### The defect formation energy and gap between filled and empty levels of sulfur vacancies

The following table summarises calculated defect formation energy and gap between filled and empty levels for 8 sulfur vacancies, obtained with PBE+D3(BJ) in Quantum ESPRESSO 7.5.

```
crystal  crystal structure                                                                 defect  defect formation energy (eV)  gap between filled and empty levels (eV)
ZnIn2S4                R3m                             S vacancy (next to 3 In), cell of 27 atoms                         1.979                                     0.018
SnSeS                 P3m1                              S vacancy (site 2 of 4), cell of 35 atoms                         1.413                                     0.385
Sb2S3                 C2/m                              S vacancy (2-fold site), cell of 29 atoms                         1.095                                     0.410
Sn4SeS7                 Pm                              S vacancy (site 4 of 7), cell of 23 atoms                         1.763                                     0.421
GaInSeS                R3m                                            S vacancy, cell of 27 atoms                         3.373                                     0.497
SnS2             CdI2 type  S vacancy, −1.2% biaxial strain in the (0001) plane, cell of 26 atoms                         2.045                                     0.503
Ga4SeS3               P3m1                              S vacancy (site 2 of 3), cell of 31 atoms                         3.228                                     0.525
Al4SeS3               P3m1                              S vacancy (site 2 of 3), cell of 31 atoms                         3.843                                     0.874
```

In these crystals, a higher defect formation energy generally goes along with a larger gap between filled and empty levels. A counterexample is provided by the S vacancy in ZnIn2S4, whose defect formation energy of 1.979 eV is higher than the 1.095 eV of the S vacancy in Sb2S3, while its gap between filled and empty levels of 0.018 eV is smaller than that of the S vacancy in Sb2S3, which is 0.410 eV. Averaged over the 5 crystals that contain selenium, the gap between filled and empty levels is 0.540 eV, compared with 0.310 eV for the others. At 0.874 eV, the gap between filled and empty levels of the S vacancy in Al4SeS3 is largest among these crystals, and at 0.018 eV, that of the S vacancy in ZnIn2S4 is smallest.